# Films with (10-10) faces: calculated surface energy, density of states near the Fermi level and work function

Below are the calculated surface energy, density of states near the Fermi level and work function of 13 films with (10-10) faces. All values come from PBEsol calculations in GPAW.

```
crystal          crystal structure    film  surface energy (J/m²)  DOS within 0.2 eV of the Fermi level (states/eV per atom)  work function (eV)
PdIr5(10-10)                 P-3m1   9.4 Å                  3.010                                                      1.177               5.338
Ag2F(10-10)              CdI2 type  10.2 Å                  0.704                                                      0.104               5.093
FePd(10-10)              NiAs type   4.6 Å                  1.776                                                      0.648               4.898
In3Ni2(10-10)                P-3m1  11.3 Å                  1.485                                                      0.497               4.493
Mn2P(10-10)                  P-62m  10.4 Å                  2.357                                                      0.872               4.434
TiWGe(10-10)                 P-62m  18.2 Å                  2.347                                                      0.785               4.372
CdAuSn2(10-10)               P-3m1  11.7 Å                  0.595                                                      0.384               4.167
Al3NiCu2(10-10)              P-3m1   3.6 Å                  1.697                                                      0.470               4.138
HfNbC2(10-10)                 R-3m   5.5 Å                  3.906                                                      0.573               4.062
Hf(10-10)                      hcp  10.9 Å                  2.062                                                      1.264               3.983
Ti2O(10-10)              CdI2 type  15.3 Å                  3.030                                                      0.916               3.637
YGaPb(10-10)                 P-62m  19.9 Å                  0.855                                                      0.584               3.514
Li2Mg3Au(10-10)              P-3m1  16.1 Å                  0.909                                                      0.391               3.199
```

In this set, CdAuSn2(10-10) has the lowest surface energy, 0.595 J/m², and HfNbC2(10-10) the highest, 3.906 J/m². Crystals with a higher surface energy mostly have a higher density of states near the Fermi level as well. HfNbC2(10-10) does not follow this tendency: its surface energy is higher than that of Hf(10-10) (3.906 J/m² compared with 2.062 J/m²), yet its density of states near the Fermi level is lower (0.573 states/eV per atom compared with 1.264 states/eV per atom). Another case is Al3NiCu2(10-10), whose surface energy (1.697 J/m²) is higher than that of YGaPb(10-10) (0.855 J/m²), while its density of states near the Fermi level (0.470 states/eV per atom) is lower than that of YGaPb(10-10) (0.584 states/eV per atom).